Density of states near the Fermi level and defect formation energy for point defects in crystals that contain niobium

This memo covers 18 point defects in crystals that contain niobium. Their density of states near the Fermi level and defect formation energy were calculated with Quantum ESPRESSO using LDA, and the results are tabulated below.

| crystal | crystal structure | defect | DOS within 0.4 eV of the Fermi level (states/eV per atom) | defect formation energy (eV) |
|---|---|---|---|---|
| Ti4NbIr2Re | R-3m | Re vacancy, cell of 31 atoms | 0.745 | 1.95 |
| Hf3Nb2Ga3 | P6_3/mcm | Nb vacancy, cell of 31 atoms | 0.676 | 3.38 |
| Nb2W2Mo | I4/mmm | Mo-on-Nb antisite, cell of 25 atoms | 0.495 | 0.12 |
| Nb5Ge3 | I4/mcm | Ge vacancy (10-fold site), cell of 31 atoms | 0.483 | 3.19 |
| Nb3CN2 | R32 | C-on-N antisite, cell of 24 atoms | 0.442 | 2.77 |
| Ta2NbAl9 | C2/m | Al vacancy (site 2 of 4), cell of 23 atoms | 0.371 | 2.78 |
| NbO | Pm-3m | H interstitial, cell of 25 atoms | 0.367 | -0.67 |
| TaNbWC3 | I4mm | Ta-on-Nb antisite, cell of 30 atoms | 0.351 | -0.16 |
| TaNbVC3 | P3m1 | V vacancy, cell of 23 atoms | 0.324 | 5.04 |
| TaNbC2 | P4/mmm | N interstitial, cell of 33 atoms | 0.303 | 3.33 |
| TaNb2N3 | P-6m2 | Nb vacancy, cell of 23 atoms | 0.298 | 4.32 |
| Ti3NbC4 | R-3m | C vacancy (next to 6 Ti), cell of 31 atoms | 0.276 | 0.94 |
| TiNbAl6 | C2/m | H interstitial, cell of 25 atoms | 0.259 | 0.04 |
| NbSiC2 | P3m1 | Nb vacancy (site 1 of 2), cell of 31 atoms | 0.243 | 4.25 |
| NbW2CN2 | P-6m2 | W vacancy, cell of 23 atoms | 0.239 | 3.32 |
| BaNbO3 | P6_3/mmc | H interstitial, cell of 31 atoms | 0.217 | 0.90 |
| Ta2NbN3 | P-6 | Ta vacancy (6-fold site), cell of 35 atoms | 0.201 | 4.70 |
| TaNbN2 | P-6m2 | Nb-on-Ta antisite, cell of 36 atoms | 0.098 | 0.09 |

Comparing defect formation energy with density of states near the Fermi level across the table shows no obvious pattern. The Nb vacancy in Hf3Nb2Ga3 and the W vacancy in NbW2CN2 are almost level on defect formation energy, at 3.38 eV and 3.32 eV, yet the density of states near the Fermi level is 0.676 states/eV per atom for the one and 0.239 states/eV per atom for the other. Of the crystals listed, the Re vacancy in Ti4NbIr2Re has the highest density of states near the Fermi level (0.745 states/eV per atom) and the Nb-on-Ta antisite in TaNbN2 the lowest (0.098 states/eV per atom).